# Crystals of space group P6_3/mmc: density and band gap

The density and band gap given here for 8 crystals of space group P6_3/mmc are computed values. They come from BEEF-vdW calculations carried out with VASP. The column for mean atomic mass needs no calculation. The formula of each crystal determines it.

| crystal | density (g/cm³) | mean atomic mass (u) | band gap (eV) |
|---|---|---|---|
| Ni3Si | 7.78 | 51.0 | 0.00 |
| YCuO2 | 4.82 | 46.1 | 2.69 |
| Se2C | 5.42 | 56.7 | 0.00 |
| Pd | 11.19 | 106.4 | 0.00 |
| Ni3Sb | 9.39 | 74.5 | 0.00 |
| LiO | 2.30 | 11.5 | 2.13 |
| Ni3Ge | 8.91 | 62.2 | 0.00 |
| NaBeSb | 3.61 | 51.3 | 1.02 |

Of all crystals listed, Pd has the highest density (11.19 g/cm³). LiO has the lowest density (2.30 g/cm³). The density generally increases with the mean atomic mass. This holds for most, though not necessarily all, of the crystals. Compare Se2C with Ni3Si. The mean atomic mass is 56.7 u for Se2C and 51.0 u for Ni3Si. The density, however, is 5.42 g/cm³ for Se2C and 7.78 g/cm³ for Ni3Si, so that of Se2C is lower. Se2C has heavier atoms than Ni3Si but is still the less dense crystal. This follows entirely from the room its atoms take up. The volume per atom of Se2C is 17.35 Å³, while that of Ni3Si is 10.90 Å³. The mean atomic mass of Ni3Si (51.0 u) is close to that of NaBeSb (51.3 u). The density, however, is 7.78 g/cm³ for Ni3Si and 3.61 g/cm³ for NaBeSb.